Overview of density and Debye temperature in crystals that contain iron

For 9 crystals that contain iron, the density and Debye temperature were calculated with MEAM using LAMMPS 22 Jul 2025, and the results are given below. Unlike the other columns, the mean atomic mass comes directly from the formula, not from the calculations.

\begin{tabular}{lrrr}
\hline
crystal & mean atomic mass (u) & density (g/cm³) & elastic Debye temperature (K) \\
\hline
FeCoNi2 (Cmmm) & 58.0 & 8.55 & 462 \\
FeCoNi (I4mm) & 57.8 & 8.47 & 428 \\
Fe2CoNi (P4mm) & 57.3 & 8.21 & 419 \\
MnFe2Ni3 (P2/m) & 57.1 & 8.20 & 323 \\
MnFeNi2 (P4mm) & 57.0 & 8.19 & 399 \\
Fe8Co7Ni (P4/mmm) & 57.4 & 8.18 & 451 \\
Fe2Ni (I4/mmm) & 56.8 & 8.12 & 404 \\
Mn2Fe3Co3 (R-3m) & 56.8 & 8.09 & 425 \\
Fe7Ni2 (P-31m) & 56.5 & 8.04 & 372 \\
\hline
\end{tabular}

The Debye temperature ranges from 323 K for MnFe2Ni3 to 462 K for FeCoNi2. Where the Debye temperature is higher, the mean atomic mass is usually higher too.

Against this tendency, Fe2Ni combines a higher Debye temperature than MnFe2Ni3 (404 K against 323 K) with a mean atomic mass that is lower (56.8 u against 57.1 u). A mean Debye temperature of 437 K holds for the 5 crystals that contain cobalt, and a mean of 374 K for all others.